### Computed values of lattice parameter c, volume per atom and formation energy for crystals of space group Cmc2_1 that contain sulfur

The following table holds calculated lattice parameter c, volume per atom and formation energy for 9 crystals of space group Cmc2_1 that contain sulfur. The calculations used MACE-MPA-0 and were run in MACE.

```
crystal     c (Å)  volume per atom (Å³)  formation energy (eV/atom)
Mg3Se2S    6.7591                  25.9                     -1.3139
Ti2SN2     5.3508                  18.5                     -1.2809
Zn3SO2     5.5999                  14.5                     -1.2647
Mg2CdSeS2  6.7631                  25.5                     -1.1331
Mg2CdSe2S  6.8955                  26.8                     -1.0816
Na2GeS3    5.9231                  25.7                     -0.8421
Zn2CdS3    6.4719                  22.0                     -0.7549
Cd3Se2S    7.0770                  28.9                     -0.6375
Ag2GeS3    6.5593                  23.2                     -0.2287
```

As a tendency, the volume per atom is larger in those crystals whose lattice parameter c is larger. Ag2GeS3 and Na2GeS3 go against this tendency: Ag2GeS3 has the larger lattice parameter c of the two (6.5593 Å against 5.9231 Å), yet its volume per atom, 23.2 Å³, is smaller than that of Na2GeS3, 25.7 Å³. The 4 crystals that contain selenium have a mean lattice parameter c of 6.8737 Å, the others one of 5.9810 Å.